In this table, 15 crystals of space group P6_3mc appear with their elastic constant C11 and shear modulus. None of the numbers were measured. All were calculated with PBE in VASP.

\begin{tabular}{lrr}
\hline
crystal & C11 (GPa) & shear modulus (GPa) \\
\hline
K6ZnTe4 & 28 & 7.63 \\
Mg3Te2Se & 56 & 13.04 \\
MgZnSe2 & 78 & 19.78 \\
ZnHgS2 & 83 & 21.77 \\
Be2HgS3 & 109 & 37.90 \\
CdO & 122 & 19.04 \\
Ga2InP3 & 126 & 41.34 \\
SiGe & 153 & 54.50 \\
ZnO & 190 & 41.52 \\
HfSiC2 & 249 & 36.19 \\
Ga2InN3 & 256 & 78.54 \\
LiRuN & 260 & 31.92 \\
WSiC2 & 386 & 98.13 \\
GeSiC2 & 434 & 164.81 \\
SiC & 487 & 186.08 \\
\hline
\end{tabular}

On the whole, shear modulus follows elastic constant C11: where the elastic constant C11 is higher, the shear modulus tends to be higher. Not every pair follows this. LiRuN has a higher elastic constant C11 than SiGe, 260 GPa against 153 GPa, yet its shear modulus is lower: 31.92 GPa against 54.50 GPa. Of the entries, 4 contain carbon. Their mean elastic constant C11 is 389 GPa, while the remaining crystals average 133 GPa.